### Crystals that contain silver and their calculated mean nearest-neighbour distance and density

The table below lists the mean nearest-neighbour distance and density of 13 crystals that contain silver. All values were calculated with r2SCAN in VASP 6.6.1.

```
crystal        structure  mean nearest-neighbour distance (Å)  density (g/cm³)
In4Ag3              Amm2                                 2.93             8.52
Na4Ag4Te2SeS        I4mm                                 2.86             5.33
Ag3Pd3Sn2           Pmm2                                 2.83            10.58
NiAg3         Cu3Au type                                 2.80            10.22
Ag2HgSnTe4         I-42m                                 2.79             6.39
InCuAgIr            Pmmm                                 2.75            12.65
TaAlNiAg           F-43m                                 2.69            10.37
Ag3W5               C2/m                                 2.64            15.78
Ag3SCl                R3                                 2.54             6.02
AgF            rock salt                                 2.46             7.08
CuAg3Ge2S6            P1                                 2.29             4.76
GaAgO2          P6_3/mmc                                 2.02             7.24
CrAgO2              R-3m                                 2.02             6.63
```

No clear trend links the mean nearest-neighbour distance to the density in this table.